### Computed mean nearest-neighbour distance, minimum optical phonon frequency, maximum zone-centre phonon frequency without LO shift and formation energy for crystals of space group P4mm

The table lists 7 crystals of space group P4mm with their mean nearest-neighbour distance, minimum optical phonon frequency, maximum zone-centre phonon frequency without LO shift and formation energy. All values come from SevenNet-0 calculations run in SevenNet 0.13.0.

```json
[
  {"crystal": "CaZr2PbO6", "mean nearest-neighbour distance (Å)": 2.133, "min. optical phonon at Γ (cm⁻¹)": -46, "max. phonon at Γ, no LO shift (cm⁻¹)": 767.88, "formation energy (eV/atom)": -2.809},
  {"crystal": "BaZrSnPbO6", "mean nearest-neighbour distance (Å)": 2.217, "min. optical phonon at Γ (cm⁻¹)": -64, "max. phonon at Γ, no LO shift (cm⁻¹)": 696.78, "formation energy (eV/atom)": -2.340},
  {"crystal": "Y3Sc2GaN6", "mean nearest-neighbour distance (Å)": 2.229, "min. optical phonon at Γ (cm⁻¹)": -193, "max. phonon at Γ, no LO shift (cm⁻¹)": 693.61, "formation energy (eV/atom)": -1.469},
  {"crystal": "ZrPbS2F2", "mean nearest-neighbour distance (Å)": 2.535, "min. optical phonon at Γ (cm⁻¹)": 32, "max. phonon at Γ, no LO shift (cm⁻¹)": 343.83, "formation energy (eV/atom)": -1.883},
  {"crystal": "ZnAl3FeNi3", "mean nearest-neighbour distance (Å)": 2.474, "min. optical phonon at Γ (cm⁻¹)": 90, "max. phonon at Γ, no LO shift (cm⁻¹)": 332.44, "formation energy (eV/atom)": -0.503},
  {"crystal": "Co2Ni3Pt3", "mean nearest-neighbour distance (Å)": 2.501, "min. optical phonon at Γ (cm⁻¹)": 59, "max. phonon at Γ, no LO shift (cm⁻¹)": 251.62, "formation energy (eV/atom)": 0.053},
  {"crystal": "Ga4NiCu4Pt", "mean nearest-neighbour distance (Å)": 2.535, "min. optical phonon at Γ (cm⁻¹)": 30, "max. phonon at Γ, no LO shift (cm⁻¹)": 241.76, "formation energy (eV/atom)": -0.170}
]
```

Put the mean nearest-neighbour distance next to the maximum zone-centre phonon frequency without LO shift. Where the mean nearest-neighbour distance is larger, the maximum zone-centre phonon frequency without LO shift is mostly lower. Not every pair follows this. For ZrPbS2F2, the mean nearest-neighbour distance is 2.535 Å, above the 2.501 Å of Co2Ni3Pt3. But the maximum zone-centre phonon frequency without LO shift of ZrPbS2F2 is 343.83 cm⁻¹, which is higher than the 251.62 cm⁻¹ of Co2Ni3Pt3.

Here is how to read a minus sign in this table. It marks an imaginary phonon frequency. An imaginary frequency means the structure is not stable in this form.